### Table of volume per atom and formation energy for crystals that contain calcium

The table below lists the volume per atom and formation energy of 12 crystals that contain calcium, calculated with PET-MAD-S 1.6 in UPET.

| crystal | volume per atom (Å³) | formation energy (eV/atom) |
|---|---|---|
| CaSi2 (fluorite) | 23.886 | 0.56 |
| Ca2AuC (Cmcm) | 20.872 | 0.01 |
| CaCd3Si (P4/nmm) | 22.849 | −0.13 |
| CaMgH4 (P4/mmm) | 10.683 | −0.36 |
| Rb2CaH4 (I4/mmm) | 21.183 | −0.41 |
| CaGa2 (R-3m) | 24.650 | −0.43 |
| CaGaSiH (P3m1) | 17.014 | −0.46 |
| SrCaCd4Sb4 (C2/m) | 29.801 | −0.62 |
| Ca2AgSb (Heusler) | 26.826 | −0.74 |
| SrCa3Zn2N4 (Amm2) | 16.759 | −0.84 |
| CaMgS2 (R-3m) | 20.263 | −2.08 |
| BaCaF4 (R-3m) | 16.625 | −4.19 |

A trend linking the volume per atom to the formation energy cannot be discerned among these values. Among these crystals, CaSi2 shows the highest formation energy (0.56 eV/atom), while BaCaF4 shows the lowest (−4.19 eV/atom). Averaged over the 3 crystals that contain silicon, the formation energy is −0.01 eV/atom. The remaining crystals give a mean of −1.07 eV/atom.

Whether every one of these crystals can actually be made is not settled by such calculations. Some are known only on paper.